The table lists surface energy and mean nearest-neighbour distance for 14 films that contain carbon, calculated with PET-OMat-S in UPET.

```
crystal	crystal structure	film	surface energy (J/m²)	mean nearest-neighbour distance (Å)
Ta2GaC(10-10)	P6_3/mmc	13.4 Å	2.72	2.308
HfNbCN(11-20)	R3m	9.6 Å	2.64	2.162
Si3Ge2C(100)	I-4m2	7.2 Å	0.96	2.155
TiNb2C3(010)	Immm	4.4 Å	1.51	2.121
Nb2C(11-20)	CdI2 type	6.2 Å	2.89	2.121
TaNbC(11-20)	P3m1	6.2 Å	3.10	2.117
Nb4C3(11-20)	R-3m	4.7 Å	2.84	2.101
Mo2C(010)	Pbcn	12.1 Å	2.92	2.076
ZrTi2CN2(11-20)	P3m1	9.3 Å	2.62	2.073
Ti2Mo2CN(100)	Imm2	4.2 Å	1.93	2.011
TiMoC2(10-10)	R-3m	5.3 Å	2.95	1.995
TiSiC2(11-20)	P3m1	9.7 Å	1.73	1.889
Si3SnC4(11-20)	P3m1	8.0 Å	1.91	1.876
SiC2(11-20)	P-3m1	8.7 Å	1.82	1.606
```

Among these crystals, TaNbC(11-20) has the highest surface energy, 3.10 J/m², and Si3Ge2C(100) has the lowest, 0.96 J/m². The mean nearest-neighbour distance and the surface energy vary largely independently of one another across the table. With mean nearest-neighbour distances of 2.121 Å and 2.117 Å, TiNb2C3(010) and TaNbC(11-20) are almost alike in this respect, but the surface energy is 1.51 J/m² for TiNb2C3(010) and 3.10 J/m² for TaNbC(11-20). The 4 crystals that contain silicon have a mean surface energy of 1.60 J/m², compared with 2.61 J/m² for the others.